Listed here are 15 silicon vacancies together with their defect formation energy, outward shift of the neighbours and maximum shift of a host atom, each calculated with MACE-MPA-0 in MACE.

| crystal | crystal structure | defect | defect formation energy (eV) | mean outward shift of neighbours (Å) | max. shift of a host atom (Å) |
|---|---|---|---|---|---|
| YTiSi | P4/nmm | Si vacancy, cell of 23 atoms | 3.3 | 0.002 | 0.053 |
| W3MoSi7Ge | Amm2 | Si vacancy (next to 1 Mo, 5 Si and 4 W), cell of 23 atoms | 2.3 | -0.029 | 0.080 |
| Ni3RuSi8 | Pm-3m | Si vacancy, cell of 23 atoms | 1.3 | -0.009 | 0.092 |
| Si5CN8 | I-4 | Si vacancy (site 2 of 2), cell of 55 atoms | 8.4 | 0.035 | 0.119 |
| Ca3LaSi8 | P-4m2 | Si vacancy (site 1 of 4), cell of 23 atoms | 0.3 | -0.092 | 0.141 |
| Si3GeO8 | P2/m | Si vacancy (site 2 of 2), cell of 47 atoms | 13.2 | 0.141 | 0.174 |
| HfSi2 | Cmcm | Si vacancy (next to 6 Hf and 2 Si), cell of 29 atoms | 0.1 | -0.033 | 0.237 |
| MoSiC2 | P6_3mc | Si vacancy, cell of 31 atoms | 4.7 | 0.245 | 0.272 |
| Si4GeC | P3m1 | Si vacancy (site 4 of 4), cell of 23 atoms | 0.8 | -0.253 | 0.319 |
| Sc2ZnSiO6 | P2_1/c | Si vacancy, cell of 39 atoms | 12.2 | 0.204 | 0.324 |
| Si9Ge | R3m | Si vacancy (site 9 of 9), cell of 29 atoms | 2.1 | -0.314 | 0.330 |
| SiGe2Sn | P-4m2 | Si vacancy, cell of 31 atoms | 1.2 | -0.326 | 0.368 |
| Si13Ge3 | Cm | Si vacancy (site 11 of 13), cell of 31 atoms | 2.8 | 0.141 | 0.729 |
| SiGe | Cm | Si vacancy (site 4 of 5), cell of 29 atoms | 2.0 | -0.531 | 1.996 |
| Si7Ge | Amm2 | Si vacancy (site 3 of 5), cell of 31 atoms | 2.2 | -0.569 | 2.030 |

- The outward shift of the neighbours ranges from -0.569 Å for the Si vacancy in Si7Ge to 0.245 Å for the Si vacancy in MoSiC2.
- There is a general tendency for the outward shift of the neighbours to be larger in crystals whose defect formation energy is higher.
- The tendency does not hold for the Si vacancy in Si7Ge and the Si vacancy in HfSi2. Although the defect formation energy of the Si vacancy in Si7Ge is higher (2.2 eV, compared with 0.1 eV), its outward shift of the neighbours of -0.569 Å is smaller than the -0.033 Å of the Si vacancy in HfSi2.

Only neutral defects are considered, and the pure elements serve as the reservoir for the atoms exchanged.